Calculated density of states near the Fermi level and formation energy across crystals that contain phosphorus

We calculated the density of states near the Fermi level and formation energy of 19 crystals that contain phosphorus. The method was PBE, and the program was Quantum ESPRESSO 7.5. The results fill the table below. No calculation went into the mean atomic mass. The formula determines it.

| crystal | DOS within 0.2 eV of the Fermi level (states/eV per atom) | mean atomic mass (u) | formation energy (eV/atom) |
|---|---|---|---|
| Bi4P (I4/mmm) | 0.59 | 173.4 | 0.25 |
| Be3InBi2P (P-6m2) | 0.36 | 84.4 | 0.18 |
| ZnGaHgP2 (P2/m) | 0.34 | 79.5 | 0.10 |
| B4AsPN2 (P3m1) | 0.06 | 22.1 | −0.02 |
| Cd2BiPTe6 (P31m) | 0.52 | 123.0 | −0.04 |
| InPt6P (P4/mmm) | 0.73 | 164.5 | −0.13 |
| Ni2PI (Pmn2_1) | 0.60 | 68.8 | −0.14 |
| Ga3InSb2P2 (Pm) | 0.05 | 78.7 | −0.16 |
| Al3SbAsP3 (Pmm2) | 0.22 | 46.3 | −0.25 |
| VRe3P4 (Pmm2) | 0.41 | 91.7 | −0.37 |
| Ru2AsP (Pmc2_1) | 0.54 | 77.0 | −0.39 |
| Cr2PdRuP4 (P-3m1) | 0.57 | 54.4 | −0.40 |
| KMnP (P4/nmm) | 0.75 | 41.7 | −0.45 |
| RuMoP (P-62m) | 0.97 | 76.0 | −0.50 |
| CaNiPCl (I-4m2) | 0.64 | 41.3 | −0.71 |
| NbMnP2 (P-3m1) | 0.58 | 52.4 | −0.75 |
| Al3PN2 (P3m1) | 0.11 | 23.3 | −0.83 |
| TaNbP2 (Imm2) | 0.18 | 84.0 | −0.99 |
| Y4PS3 (Pm-3m) | 0.37 | 60.3 | −1.99 |

Does the mean atomic mass follow the density of states near the Fermi level here? Not in any clear way.